Table of minimum direct gap, mean nearest-neighbour distance and electron affinity for films that contain phosphorus

For 7 films that contain phosphorus, the minimum direct gap, mean nearest-neighbour distance and electron affinity given below were calculated with WC using SIESTA.

```
crystal           crystal structure    film  minimum direct gap (eV)  mean nearest-neighbour distance (Å)  electron affinity (eV)
In2PN(11-20)                   P3m1   5.8 Å                     0.74                                2.235                    4.51
Al3As2P(010)                   Imm2  17.9 Å                     1.44                                2.408                    4.39
InBP2(11-20)                    R3m   3.7 Å                     1.28                                2.065                    4.17
GaInAsP(11-20)                  R3m   8.1 Å                     1.35                                2.451                    3.82
GaIn2P3(100)                  I-4m2   4.0 Å                     1.53                                2.423                    3.70
Li2ZnCdP2(11-20)                R3m   6.3 Å                     1.06                                2.474                    3.44
LiZnP(110)             half-Heusler  18.3 Å                     1.38                                2.449                    2.89
```

In most pairs of crystals, the one whose mean nearest-neighbour distance is larger has the smaller electron affinity. Take In2PN(11-20) and InBP2(11-20). The mean nearest-neighbour distance of In2PN(11-20) is larger, 2.235 Å against 2.065 Å, but its electron affinity, 4.51 eV, is larger than that of InBP2(11-20), 4.17 eV.

Among the crystals listed, Li2ZnCdP2(11-20) has the largest mean nearest-neighbour distance, at 2.474 Å, and InBP2(11-20) the smallest mean nearest-neighbour distance, at 2.065 Å. Although their mean nearest-neighbour distance is almost equal (2.451 Å for GaInAsP(11-20), 2.449 Å for LiZnP(110)), the two crystals differ markedly in electron affinity, with 3.82 eV and 2.89 eV.